We calculated the formation energy, density, volume per atom and maximum atomic spin moment of 12 crystals that contain manganese. The calculations used PBEsol and were run in Quantum ESPRESSO.

| crystal | structure | formation energy (eV/atom) | density (g/cm³) | volume per atom (Å³) | max. spin moment of an atom (μB) |
|---|---|---|---|---|---|
| MnNiF4 | P4/nbm | −1.814 | 4.756 | 11.0 | 4.181 |
| Mn3As | Pm-3n | −0.005 | 8.815 | 11.3 | 1.119 |
| Mn3InC | Pm-3m | −0.047 | 8.435 | 11.5 | 1.323 |
| MnFe2NiPt2 | P4/mmm | −0.131 | 13.232 | 12.9 | 3.504 |
| MnFeRh2 | P4/mmm | −0.057 | 10.087 | 13.0 | 3.289 |
| Mn3RuS8 | R-3 | −0.640 | 5.284 | 13.7 | 1.063 |
| Mn2Cu2PbAs | P4mm | 0.229 | 9.030 | 15.9 | 3.642 |
| MnS2 | Fd-3m | −0.619 | 3.857 | 17.1 | 2.626 |
| CsRbMnF6 | F-43m | −2.783 | 3.888 | 18.4 | 2.376 |
| La3Mn3Al2C2 | P-4m2 | 0.209 | 5.722 | 19.1 | 2.716 |
| La4Mn3FeSi4 | Pmm2 | −0.535 | 6.247 | 19.7 | 1.891 |
| Ba3Sr3Mn2N6 | P-6 | −0.815 | 5.049 | 20.4 | 0.889 |

The highest formation energy belongs to Mn2Cu2PbAs, at 0.229 eV/atom. The lowest belongs to CsRbMnF6, at −2.783 eV/atom. Crystals with a higher formation energy mostly have a higher density as well. La3Mn3Al2C2 and MnFe2NiPt2 break the tendency. With 0.209 eV/atom, La3Mn3Al2C2 has a higher formation energy than MnFe2NiPt2, which has −0.131 eV/atom. Yet the density of La3Mn3Al2C2, 5.722 g/cm³, is lower than that of MnFe2NiPt2, 13.232 g/cm³. Mn3As and MnFeRh2 also break the trend. Mn3As has the higher formation energy (−0.005 eV/atom against −0.057 eV/atom), but its density is lower (8.815 g/cm³ against 10.087 g/cm³).